## Net spin moment per atom and density of states near the Fermi level of films that contain chromium

For 10 films that contain chromium, the net spin moment per atom and density of states near the Fermi level were calculated at the r2SCAN level using the unnamed code. The results are collected in the following table. Structural relaxation was carried out separately, with PBEsol, prior to these calculations.

| crystal | crystal structure | film | net moment per atom (μB) | DOS within 0.2 eV of the Fermi level (states/eV per atom) |
|---|---|---|---|---|
| Ti3CrN4(010) | C2/m | 7.4 Å | 0.32 | 0.331 |
| Ti3CrCN3(010) | Cm | 7.5 Å | 0.29 | 0.365 |
| CrW2MoN4(010) | Cm | 5.7 Å | 0.17 | 0.399 |
| TaCrN2(010) | Cm | 6.2 Å | 0.53 | 0.475 |
| CrCoSi2(001) | P2_1 | 4.5 Å | 0.83 | 0.513 |
| CrB(001) | Cmcm | 5.8 Å | 0.38 | 0.540 |
| BaCr2As2(101) | I4/mmm | 11.4 Å | 1.24 | 0.559 |
| MnCrAs2(010) | – | 12 Å, Cr at the surface | 1.32 | 0.563 |
| Mn2CrFeAs4(010) | – | 12 Å, Fe at the surface | 1.19 | 0.567 |
| Cr2GaC(10-10) | P6_3/mmc | 4.9 Å | 0.96 | 0.694 |

The net spin moment per atom is largest for MnCrAs2(010) and smallest for CrW2MoN4(010), at 1.32 μB and 0.17 μB respectively. In general, the larger the net spin moment per atom, the higher the density of states near the Fermi level, although the trend is not strict.

An exception: Ti3CrN4(010) has a larger net spin moment per atom than CrW2MoN4(010) (0.32 μB and 0.17 μB), but the density of states near the Fermi level of Ti3CrN4(010), 0.331 states/eV per atom, is lower than that of CrW2MoN4(010), 0.399 states/eV per atom. The 3 crystals that contain arsenic have a mean net spin moment per atom of 1.25 μB. The others have a mean of 0.50 μB.